## Crystals of three elements: calculated density, band gap and mean nearest-neighbour distance

For 8 crystals of three elements, the table reports the density, band gap and mean nearest-neighbour distance. All entries come from AM05 calculations that we run in SIESTA 5.4.2.

| crystal | structure | density (g/cm³) | band gap (eV) | mean nearest-neighbour distance (Å) |
|---|---|---|---|---|
| YGaN2 | R-3m | 6.5 | 1.44 | 2.2565 |
| HfWO5 | I4mm | 5.5 | 1.38 | 1.8638 |
| KSnAs | P6_3mc | 4.0 | 0.37 | 2.9310 |
| Mg2SnO4 | Pbam | 4.8 | 2.61 | 2.0610 |
| AlBN2 | P3m1 | 3.3 | 4.06 | 1.6478 |
| ZrHfS4 | I-4m2 | 4.8 | 0.18 | 2.5103 |
| LiCu3Si2 | P-3m1 | 5.0 | 0.00 | 2.3978 |
| TaAgO3 | cubic perovskite | 9.1 | 1.75 | 2.1399 |

The mean nearest-neighbour distance ranges from 1.6478 Å for AlBN2 to 2.9310 Å for KSnAs. The band gap and the mean nearest-neighbour distance run in opposite directions: where the band gap is larger, the mean nearest-neighbour distance is usually smaller. One exception is KSnAs: its band gap is larger than that of LiCu3Si2 (0.37 eV against 0.00 eV), yet its mean nearest-neighbour distance is larger (2.9310 Å against 2.3978 Å).

Measured band gaps are usually larger than those that AM05 gives.